The mean nearest-neighbour distance, density and minimum direct gap of crystals of three elements

The table lists 10 crystals of three elements with their mean nearest-neighbour distance, density and minimum direct gap. All values were calculated with SOGGA in VASP.

```
crystal         structure  mean nearest-neighbour distance (Å)  density (g/cm³)  minimum direct gap (eV)
MgCN2                R-3m                                 1.47            2.478                     4.48
Sc6AsN5              P31m                                 2.12            3.729                     1.74
Ga4As3P             P-43m                                 2.39            5.102                     0.87
VZn2N3             Cmc2_1                                 1.86            5.486                     1.34
MgCdO2             P4/nmm                                 2.12            6.153                     1.46
BaTiO3               P4mm                                 2.09            6.173                     2.13
MgBi2O6          P4_2/mnm                                 2.08            7.785                     0.39
LaTaO4               P2/c                                 2.00            7.887                     4.14
TaInO4               P2/c                                 1.96            8.265                     3.81
TaAgO3   cubic perovskite                                 2.14            9.089                     2.13
```

The density is highest for TaAgO3 (9.089 g/cm³) and lowest for MgCN2 (2.478 g/cm³). No clear link between the density and the minimum direct gap appears in these results. The 6 crystals that contain oxygen have a mean density of 7.559 g/cm³. The others have a mean of 4.199 g/cm³. Compare MgBi2O6 (density 7.785 g/cm³, minimum direct gap 0.39 eV) with LaTaO4 (density 7.887 g/cm³, minimum direct gap 4.14 eV). The densities nearly match, the minimum direct gaps do not.